Crystals of space group P3m1 that contain sulfur: band gap and formation energy

Calculations with PBE in Quantum ESPRESSO gave the band gap and formation energy of 9 crystals of space group P3m1 that contain sulfur, which are listed here. Unlike the other columns, the mean atomic mass follows directly from the formula.

```json
[
  {"crystal": "Mg3TeS2", "mean atomic mass (u)": 44.11, "band gap (eV)": 1.293, "formation energy (eV/atom)": -1.19},
  {"crystal": "Na2Li2SeS3", "mean atomic mass (u)": 29.38, "band gap (eV)": 0.859, "formation energy (eV/atom)": -0.85},
  {"crystal": "Mg3HgTe3S", "mean atomic mass (u)": 86.05, "band gap (eV)": 0.563, "formation energy (eV/atom)": -0.78},
  {"crystal": "Zn3TeS2", "mean atomic mass (u)": 64.64, "band gap (eV)": 0.232, "formation energy (eV/atom)": -0.63},
  {"crystal": "Cd6TeS5", "mean atomic mass (u)": 80.20, "band gap (eV)": 0.000, "formation energy (eV/atom)": -0.59},
  {"crystal": "Cd3TeS2", "mean atomic mass (u)": 88.16, "band gap (eV)": 0.000, "formation energy (eV/atom)": -0.54},
  {"crystal": "MgCu3Se2S2", "mean atomic mass (u)": 54.63, "band gap (eV)": 0.000, "formation energy (eV/atom)": -0.36},
  {"crystal": "Mn3TeS2", "mean atomic mass (u)": 59.42, "band gap (eV)": 0.000, "formation energy (eV/atom)": -0.34},
  {"crystal": "Hg3TeS2", "mean atomic mass (u)": 132.25, "band gap (eV)": 0.000, "formation energy (eV/atom)": -0.10}
]
```

Where the band gap is larger, the formation energy is usually lower.

Band gaps calculated with PBE are usually smaller than measured ones. Calculations of this kind say nothing about whether each of these crystals can be prepared. Several are hypothetical.